For 11 silicon-doped crystals we collect here the change in volume per atom, substitution energy and maximum gap near the Fermi level, obtained from calculations with r2SCAN+rVV10 in the unnamed plane-wave code.

\begin{tabular}{lrrrrr}
\hline
crystal & crystal structure & defect & change in volume (\%) & substitution energy (eV) & max. gap near the Fermi level (eV) \\
\hline
Y2CN2O2 & P6\_3/mmc & Si-doped, cell of 42 atoms & 1.79 & 1.84 & 2.37 \\
PbTiO3 & P4mm & Si-doped, cell of 40 atoms & 1.17 & 0.90 & 1.45 \\
ZnS & R3m & Si-doped, cell of 30 atoms & 0.55 & 3.30 & 1.49 \\
GaN & zinc blende & Si-doped, cell of 54 atoms & -0.01 & 0.19 & 2.17 \\
GaAlAs2 & Cm & Si-doped, cell of 36 atoms & -0.31 & 1.81 & 1.63 \\
PdGeS3 & C2/m & Si-doped, cell of 30 atoms & -0.50 & -0.99 & 1.34 \\
ZnCu2GeS4 & I-42m & Si-doped, cell of 40 atoms & -0.66 & -0.90 & 0.93 \\
Li2GeO3 & Cmc2\_1 & Si-doped, cell of 36 atoms & -1.25 & -3.56 & 4.59 \\
GeBi2Te4 & R-3m & Si-doped, cell of 28 atoms & -2.74 & 1.27 & 0.51 \\
Ca2SnO4 & Pbam & Si-doped, cell of 28 atoms & -3.80 & -1.78 & 3.36 \\
InCuO2 & R-3m & Si-doped, cell of 28 atoms & -4.04 & -1.18 & 0.53 \\
\hline
\end{tabular}

- In this set, no crystal exceeds Si-doped Y2CN2O2 in change in volume per atom (1.79 %), and none falls below Si-doped InCuO2 (−4.04 %).
- As a rule, crystals with a higher substitution energy also tend to have a larger change in volume per atom, though the tendency is not strict.
- Compare Si-doped GeBi2Te4 with Si-doped PdGeS3. Although Si-doped GeBi2Te4 has the higher substitution energy (1.27 eV versus −0.99 eV), its change in volume per atom of −2.74 % is smaller than that of Si-doped PdGeS3, which is −0.50 %.
- Another case is Si-doped GaAlAs2 compared with Si-doped PbTiO3. Although Si-doped GaAlAs2 has a higher substitution energy (1.81 eV versus 0.90 eV), its change in volume per atom (−0.31 %) is smaller than that of Si-doped PbTiO3 (1.17 %).

The defects are neutral, and their energies refer to atoms exchanged with the pure elements.